# Point defects in crystals that contain manganese: maximum gap near the Fermi level and maximum shift of a host atom

This page collects calculated maximum gap near the Fermi level and maximum shift of a host atom for 9 point defects in crystals that contain manganese. The calculations used r2SCAN+rVV10 in the unnamed code.

```
crystal,crystal structure,defect,max. gap near the Fermi level (eV),max. shift of a host atom (Å)
MgMnTeO6,P312,"Mn interstitial, cell of 28 atoms",0.9,2.07
Mn2Ga2S5,P-3m1,"H interstitial, cell of 37 atoms",0.3,0.62
Mn2O3,Ia-3,"Mn vacancy (site 1 of 2), cell of 39 atoms",0.5,0.37
MnNiHO3,Cmc2_1,"Mn vacancy, cell of 23 atoms",0.6,0.32
MnO,R-3m,"Mn vacancy, cell of 27 atoms",1.4,0.25
Y2Mn2O7,Fd-3m,"Y vacancy, cell of 43 atoms",1.2,0.25
MnF2,P4_2/mnm,"F vacancy, cell of 23 atoms",0.9,0.21
MnNiF6,R-3,"Ni vacancy, cell of 31 atoms",2.1,0.09
Na6MnCl8,Fm-3m,"Cl vacancy (5-fold site), cell of 29 atoms",2.0,0.07
```

The maximum shift of a host atom and the maximum gap near the Fermi level tend to move in opposite directions. An example against the trend: the Mn interstitial in MgMnTeO6 has a maximum shift of a host atom of 2.07 Å, the Mn vacancy in Mn2O3 one of 0.37 Å. The maximum gap near the Fermi level of the Mn interstitial in MgMnTeO6 is 0.9 eV, which is larger than 0.5 eV for the Mn vacancy in Mn2O3.